The table below lists the work function and density of states near the Fermi level of 18 films that contain nickel. I calculated all values with PBE in CP2K 2026.2. I did not relax the structures again, as this had been done beforehand with LDA.

```
crystal,crystal structure,film,work function (eV),DOS within 0.2 eV of the Fermi level (states/eV per atom)
NiSi2(111),fluorite,12.4 Å,4.58,0.31
NiPdSi2(010),P2_1/m,10.1 Å,4.68,0.36
NiPtSi2(110),Pmc2_1,8.8 Å,4.81,0.36
Al6NiRu(11-20),P-6m2,4.2 Å,4.51,0.37
NbNiSi(110),half-Heusler,9.8 Å,4.65,0.41
Ni2SiGe(001),P2_1,13.7 Å,4.60,0.42
CoNiSiGe(010),Pmc2_1,5.7 Å,4.44,0.44
NiGe(010),Pnma,5.1 Å,4.52,0.47
Ni3SiGe2(100),–,"8 Å, Si at the surface",4.80,0.53
AlNi2Bi(100),Pmn2_1,7.9 Å,4.25,0.55
CoNiSi4(11-20),R-3m,5.6 Å,5.00,0.57
MnAl2Ni(110),P4/mmm,5.9 Å,4.82,0.69
NiSnSb2(11-20),R3m,6.3 Å,4.44,0.73
TiNi(001),Cmcm,9.2 Å,3.97,0.74
La2NiSi3(11-20),P-6m2,8.1 Å,3.58,0.75
TaAl2Ni(100),I-4m2,7.5 Å,4.22,0.77
CoNi2O3(001),Immm,8.9 Å,4.72,0.86
Ni3Mo(100),Pmmn,8.3 Å,4.98,0.86
```

I find the largest work function for CoNiSi4(11-20) (5.00 eV) and the smallest for La2NiSi3(11-20) (3.58 eV). No clear tendency links the work function to the density of states near the Fermi level among these crystals.